**Crystals that contain selenium: band gap and volume per atom**

Each row of the table is one of 11 crystals that contain selenium. The columns give the band gap and volume per atom. These are results of r2SCAN+D3(BJ)-ATM calculations in the unnamed code.

```
crystal            band gap (eV)  volume per atom (Å³)
NbSe2 (P6_3/mmc)             0.0                22.570
H4SeC9N2 (C2/m)              0.0                10.640
GaInSe3 (R32)                0.0                23.392
RuSe2 (P6_3/mmc)             0.0                20.494
InAgSe2 (I-42d)              0.4                27.716
HfSe2 (CdI2 type)            0.8                25.464
AlCuSe2 (I-42d)              1.6                21.351
Zn4SeS3 (P3m1)               2.2                20.110
MgZnSe2 (Pmc2_1)             2.6                24.215
Mg2SeS (P4/mmm)              2.9                18.784
H2SeC4N (P2_1/c)             3.0                12.435
```

The band gap does not tell us much about the volume per atom here.